The table lists the minimum direct gap and electron affinity of 9 sheets that contain germanium, calculated with HSE06 in VASP. Before these calculations, we relax all crystal structures with rev-vdW-DF2.

```
crystal            form  minimum direct gap (eV)  electron affinity (eV)
La2GeI2        2 layers                    0.791                   4.364
Sc2Ge2Se5      2 layers                    1.272                   4.729
GeSe           4 layers                    1.379                   3.525
Sc2Ge2S5   single layer                    1.484                   4.805
GeC            2 layers                    1.833                   3.526
Ge2SeS         2 layers                    1.883                   3.267
GeS            4 layers                    1.955                   3.332
GeSnS3     single layer                    2.646                   3.497
TiGeO3     single layer                    3.207                   3.471
```

Crystals with a larger electron affinity mostly have a smaller minimum direct gap. Counter to this tendency, the minimum direct gap of Sc2Ge2S5 (1.484 eV) is larger than that of La2GeI2 (0.791 eV), even though the electron affinity of Sc2Ge2S5 is larger (4.805 eV vs 4.364 eV). The comparison of GeSnS3 with Ge2SeS gives another counterexample. Although GeSnS3 has the larger electron affinity of the two (3.497 eV against 3.267 eV), its minimum direct gap is larger than that of Ge2SeS, at 2.646 eV against 1.883 eV. The electron affinity hardly separates GeSe (3.525 eV) from TiGeO3 (3.471 eV), while the minimum direct gap does: 1.379 eV against 3.207 eV. The largest minimum direct gap belongs to TiGeO3 (3.207 eV), the smallest to La2GeI2 (0.791 eV).